Calculations with PET-OMat-S in UPET 0.3.1 supplied the elastic constant C33 and elastic constant C13 shown here for 10 crystals of two elements.

```
crystal  structure  C33 (GPa)  C13 (GPa)
SiSn2         P3m1         92         22
Pt2Bi3    P6_3/mmc        113         76
Li2Pt     P6_3/mmc        123         15
LiTi2     P6_3/mmc        132         48
Mg2Pt       P6_222        137         43
In2Pt       I4/mcm        156         65
Nb8Cr       I4/mmm        240        145
Ta4W3          R3m        314        162
NiW         P4/mmm        323        186
NiMo          R-3m        363        118
```

NiMo has the highest elastic constant C33 in the table, at 363 GPa, and SiSn2 the lowest, at 92 GPa. Elastic constant C13 and elastic constant C33 tend to rise together here: where the elastic constant C13 is higher, the elastic constant C33 is usually higher too.

Consider Pt2Bi3 and Mg2Pt. Although the elastic constant C13 of Pt2Bi3 is higher (76 GPa against 43 GPa), its elastic constant C33 is lower: 113 GPa against 137 GPa. The 4 crystals that contain platinum have a mean elastic constant C33 of 132 GPa, the others one of 244 GPa.